**Silicon vacancies in crystals that contain oxygen: gap between filled and empty levels and maximum atomic spin moment**

I ran 7 silicon vacancies in crystals that contain oxygen through CP2K 2026.2 at the PBE level. The table gives their gap between filled and empty levels and maximum atomic spin moment. All crystal structures come from an earlier relaxation with PBEsol.

| crystal | crystal structure | defect | gap between filled and empty levels (eV) | max. spin moment of an atom (μB) |
|---|---|---|---|---|
| Si3GeO8 | C2 | Si vacancy (site 1 of 2), cell of 23 atoms | 0.90 | 0.9 |
| Zn2SiO4 | I-42d | Si vacancy, cell of 27 atoms | 0.44 | 0.8 |
| LaNbSi2O8 | I-4m2 | Si vacancy (site 1 of 2), cell of 35 atoms | 0.41 | 0.6 |
| TiSiO4 | Cmmm | Si vacancy, cell of 23 atoms | 0.00 | 1.0 |
| NbInSi2O8 | I-4m2 | Si vacancy (site 2 of 2), cell of 35 atoms | 0.00 | 0.8 |
| Ca3SiO | Imma | Si vacancy, cell of 29 atoms | 0.00 | 0.0 |
| ZrHfSi2O8 | I-4m2 | Si vacancy (site 1 of 2), cell of 35 atoms | 0.00 | 0.9 |

I looked for a relation between gap between filled and empty levels and maximum atomic spin moment. In this table there isn't a clear one. Of all these crystals, the Si vacancy in TiSiO4 has the largest maximum atomic spin moment and the Si vacancy in Ca3SiO the smallest. The values are 1.0 μB and 0.0 μB.